The table below lists the density and mean nearest-neighbour distance of 9 crystals that contain lithium, as calculated with MACE-MPA-0+D3(BJ) in MACE. The mean atomic mass did not come from the calculations. It was obtained directly from the formula of each crystal.

\begin{tabular}{lrrrr}
\hline
crystal & structure & density (g/cm³) & mean atomic mass (u) & mean nearest-neighbour distance (Å) \\
\hline
KLiTa2O6 & R3 & 6.75 & 50 & 2.024 \\
LiScO2 & P4\_12\_12 & 2.73 & 21 & 1.955 \\
Li8SiO6 & P6\_3cm & 2.23 & 12 & 1.840 \\
LiNbO3 & R3c & 4.54 & 30 & 1.934 \\
LiInBi8Te14 & P2/m & 7.61 & 149 & 3.050 \\
LiGaO2 & I4\_1/amd & 5.19 & 27 & 1.973 \\
CaLi2Nb2O7 & Cmcm & 4.15 & 29 & 1.995 \\
LiTaO3 & cubic perovskite & 6.37 & 47 & 2.137 \\
KNaLi2Te2 & Pccm & 3.57 & 55 & 2.933 \\
\hline
\end{tabular}

The largest mean nearest-neighbour distance in the table was that of LiInBi8Te14 (3.050 Å), and the smallest was that of Li8SiO6 (1.840 Å). A larger mean nearest-neighbour distance was usually found in the crystals whose mean atomic mass was higher. One exception was LiNbO3, whose mean atomic mass of 30 u was higher than the 27 u of LiGaO2, while its mean nearest-neighbour distance, 1.934 Å, was smaller than that of LiGaO2, 1.973 Å.